### Table of mean nearest-neighbour distance and formation energy for crystals that contain bismuth

We ran r2SCAN calculations in VASP for 7 crystals that contain bismuth. The table shows the resulting mean nearest-neighbour distance and formation energy.

| crystal | mean nearest-neighbour distance (Å) | formation energy (eV/atom) |
|---|---|---|
| CuBiS2 (R-3m) | 2.655 | -0.229 |
| RuPbBi2O6 (Pmm2) | 2.070 | -0.999 |
| AuSn2Bi2 (C222) | 2.953 | 0.095 |
| Li2BiAsO6 (P4/m) | 1.967 | -1.278 |
| LaAl2Bi5O12 (Cm) | 2.013 | -2.097 |
| Ba2Pd4BiAs3 (I4mm) | 2.752 | -0.767 |
| Y2Mg3Bi4 (P-43m) | 2.990 | -0.494 |

Of all entries, AuSn2Bi2 has the highest formation energy, 0.095 eV/atom. LaAl2Bi5O12 has the lowest one, -2.097 eV/atom. Crystals with a larger mean nearest-neighbour distance mostly have a higher formation energy as well. Compare LaAl2Bi5O12 (mean nearest-neighbour distance 2.013 Å, formation energy -2.097 eV/atom) with Li2BiAsO6 (mean nearest-neighbour distance 1.967 Å, formation energy -1.278 eV/atom). Here the crystal with the larger mean nearest-neighbour distance has the lower formation energy.